### Crystals of space group Pnma that contain iodine and their calculated minimum direct gap and lattice parameter a

The following table holds calculated values. It gives the minimum direct gap and lattice parameter a for 9 crystals of space group Pnma that contain iodine. The calculations used r2SCAN in VASP.

| crystal | minimum direct gap (eV) | a (Å) |
|---|---|---|
| CsGeI3 | 2.584 | 10.63 |
| BiSI | 2.190 | 8.77 |
| BiSeI | 1.891 | 8.96 |
| CsPbI3 | 2.921 | 10.67 |
| TlPbI3 | 2.835 | 10.19 |
| CsBaI3 | 4.184 | 9.33 |
| KBaI3 | 4.561 | 9.32 |
| CsI3 | 2.191 | 11.14 |
| BaI2 | 3.841 | 8.97 |

The lattice parameter a does not follow the minimum direct gap in any clear way here. The lattice parameter a ranges from 8.77 Å for BiSI to 11.14 Å for CsI3.